Calculated values of the formation energy, volume per atom and density of states near the Fermi level are reported for 10 crystals that contain lanthanum. The unnamed code was used throughout, with r2SCAN as the method.

```
crystal,structure,formation energy (eV/atom),volume per atom (Å³),DOS within 0.2 eV of the Fermi level (states/eV per atom)
BaLaTi2O6,Fm-3m,-3.4739,12.4,0.3
LaZn5,P6/mmm,-0.3419,17.9,0.4
LaPt2Si2,P4/nmm,-1.1912,18.3,0.5
LaRh2,cubic Laves,-0.7348,18.7,0.5
La2MgTlAg4,P4/mmm,-0.2720,23.8,0.7
La2Al3In,Pmm2,-0.5389,25.4,0.5
La2GaNiSb4,P-4m2,-0.7442,25.5,0.4
LaInAs,I4_1md,-0.8938,27.9,0.4
La3Pb7,Cmmm,-0.6351,30.9,0.5
LaSb,rock salt,-1.5358,35.3,0.1
```

The lowest formation energy is obtained for BaLaTi2O6, with -3.4739 eV/atom, and the highest for La2MgTlAg4, with -0.2720 eV/atom. A higher density of states near the Fermi level is generally accompanied by a higher formation energy, although the trend is not strict. A deviation is observed for LaPt2Si2 compared with LaZn5. Its density of states near the Fermi level is higher (0.5 states/eV per atom against 0.4 states/eV per atom), but its formation energy (-1.1912 eV/atom) is lower than that of LaZn5 (-0.3419 eV/atom).